**Calculated values: density of states near the Fermi level, volume per atom, Fermi velocity and band gap of crystals that contain silver**

Calculations with r2SCAN+D3(BJ) in VASP supplied the density of states near the Fermi level, volume per atom, Fermi velocity and band gap of the 8 crystals that contain silver shown in the table.

\begin{tabular}{lrrrrr}
\hline
crystal & structure & DOS within 0.2 eV of the Fermi level (states/eV per atom) & volume per atom (Å³) & mean Fermi velocity (×10⁵ m/s) & band gap (eV) \\
\hline
LiAlAg2 & Heusler & 0.3 & 15.03 & 12.9 & 0.00 \\
AgF & I4/mmm & 0.2 & 15.11 & 2.0 & 0.00 \\
LiGaAg2 & Heusler & 0.3 & 15.19 & 12.9 & 0.00 \\
TlAgO2 & R-3m & 0.2 & 16.13 & 2.1 & 0.00 \\
Ag3Au & Cu3Au type & 0.3 & 16.94 & 11.3 & 0.00 \\
MgAg3 & Cu3Au type & 0.3 & 17.04 & 12.8 & 0.00 \\
AgSe2N & Imm2 & 0.4 & 19.97 & 5.2 & 0.00 \\
GaAgTeSe & R3m & 0.7 & 25.33 & 4.7 & 0.00 \\
\hline
\end{tabular}

The volume per atom is largest for GaAgTeSe, with 25.33 Å³, and smallest for LiAlAg2, with 15.03 Å³. On the whole, the volume per atom increases with the density of states near the Fermi level, though the trend admits exceptions. LiAlAg2 has a higher density of states near the Fermi level than TlAgO2 (0.3 states/eV per atom against 0.2 states/eV per atom), yet its volume per atom is smaller, at 15.03 Å³ against 16.13 Å³.